### Computed formation energy and mean nearest-neighbour distance of crystals of space group Cc that contain sulfur

Here we have 8 crystals of space group Cc that contain sulfur, and for each of them the formation energy and mean nearest-neighbour distance as calculated with PET-MAD-S 1.6. The calculations were run in UPET 0.3.1.

\begin{tabular}{lrr}
\hline
crystal & formation energy (eV/atom) & mean nearest-neighbour distance (Å) \\
\hline
BaSeS & -1.663 & 2.5879 \\
MgCd2TeS2 & -0.973 & 2.5510 \\
In2S3 & -0.764 & 2.4608 \\
Ga2TeSeS & -0.679 & 2.3897 \\
GaAgSeS & -0.598 & 2.3846 \\
NaHgAsS3 & -0.550 & 2.3863 \\
Cu2GeS3 & -0.436 & 2.2464 \\
AgHgAsS3 & -0.216 & 2.3472 \\
\hline
\end{tabular}

The mean nearest-neighbour distance spans from 2.2464 Å for Cu2GeS3 up to 2.5879 Å for BaSeS. There is an inverse tendency here: a higher formation energy usually comes with a smaller mean nearest-neighbour distance. The tendency does not always hold. For NaHgAsS3 the formation energy is −0.550 eV/atom, for GaAgSeS it is −0.598 eV/atom. The mean nearest-neighbour distance of NaHgAsS3 is 2.3863 Å, which is larger than the 2.3846 Å of GaAgSeS.